**Crystals that contain nitrogen: formation energy, mean nearest-neighbour distance and density**

Below you'll find formation energy, mean nearest-neighbour distance and density for 12 crystals that contain nitrogen. These are calculated values (MACE-MPA-0+D3(BJ), run in MACE 0.3.16). The mean atomic mass is taken from the formula, not from any of the calculations.

| crystal | structure | mean atomic mass (u) | formation energy (eV/atom) | mean nearest-neighbour distance (Å) | density (g/cm³) |
|---|---|---|---|---|---|
| Zr5HfN6O3 | Cm | 51 | -2.2048 | 2.135 | 6.985 |
| ScN | P6_3/mmc | 29 | -1.9861 | 2.135 | 3.745 |
| La2AsN | Imma | 92 | -1.2865 | 2.779 | 6.559 |
| TaNbN2 | Imm2 | 75 | -1.1166 | 2.210 | 11.674 |
| Si2GeN4 | Imma | 26 | -0.7966 | 1.822 | 4.971 |
| ZnAl2SnN4 | Pm | 37 | -0.7559 | 1.931 | 5.043 |
| ScGaInN3 | P2_1/m | 45 | -0.7006 | 2.179 | 6.782 |
| Ga2InN3 | Cm | 49 | -0.3847 | 1.974 | 6.452 |
| SiGe4SnN8 | Pm | 39 | -0.2991 | 1.822 | 5.099 |
| SiGe3Sn2N8 | C2 | 43 | -0.2314 | 1.845 | 5.719 |
| Ga2BiN3 | Imm2 | 65 | -0.1445 | 2.021 | 7.812 |
| ZnSnN2 | R3m | 53 | -0.0008 | 2.054 | 6.395 |

As a rule, a larger mean nearest-neighbour distance goes along with a higher mean atomic mass in this table, though it doesn't hold for every pair. ScGaInN3 and Ga2BiN3 go against it. The mean nearest-neighbour distance of ScGaInN3 is larger than that of Ga2BiN3 (2.179 Å and 2.021 Å), but the mean atomic mass of ScGaInN3 is lower: 45 u compared with 65 u. A similar mean nearest-neighbour distance doesn't mean a similar mean atomic mass here. TaNbN2 and ScGaInN3 have 2.210 Å and 2.179 Å, but 75 u and 45 u.